**Crystals of space group Pmmm: calculated formation energy, volume per atom, density and Debye temperature**

Using SevenNet-l3i5 in SevenNet 0.13.0, we calculate the formation energy, volume per atom, density and Debye temperature for each of 13 crystals of space group Pmmm. The table shows the values.

| crystal | formation energy (eV/atom) | volume per atom (Å³) | density (g/cm³) | elastic Debye temperature (K) |
|---|---|---|---|---|
| Mg2Cd2TeS3 | -0.78 | 21.707 | 4.754 | 281.50 |
| Na3InO2 | -0.91 | 17.601 | 3.393 | 308.42 |
| MnFe2Pd5Pt4 | -0.19 | 14.912 | 13.726 | 321.26 |
| Ti2CoCu2Pt2Ru | -0.47 | 13.810 | 11.619 | 299.15 |
| FeCoPd2 | -0.03 | 13.418 | 10.136 | 412.43 |
| MnFe2Ni5Pt4 | -0.21 | 12.970 | 13.235 | 330.95 |
| TiCoNiIr | -0.48 | 12.786 | 11.614 | 337.38 |
| CoCuRu2 | 0.29 | 12.616 | 10.682 | 359.70 |
| Ni7PdPtRu3 | 0.12 | 12.513 | 11.231 | 374.19 |
| Al4CoNi2Ir | -0.73 | 12.508 | 7.907 | 387.09 |
| CoNi2Pt | -0.02 | 12.207 | 12.631 | 363.39 |
| Co3Ni7PdPt | 0.04 | 11.764 | 10.459 | 417.25 |
| Fe2CoNi | -0.08 | 11.429 | 8.329 | 427.45 |

Fe2CoNi has the highest Debye temperature in the table, 427.45 K, and Mg2Cd2TeS3 has the lowest Debye temperature, 281.50 K. As a tendency, the table pairs a higher Debye temperature with a smaller volume per atom. FeCoPd2 and CoCuRu2 go against this tendency. The Debye temperature of FeCoPd2 is higher (412.43 K against 359.70 K), yet its volume per atom is larger (13.418 Å³ against 12.616 Å³). We split the table into the 8 crystals that contain cobalt and the others. The mean Debye temperature is 375.48 K for the first group and 323.26 K for the second.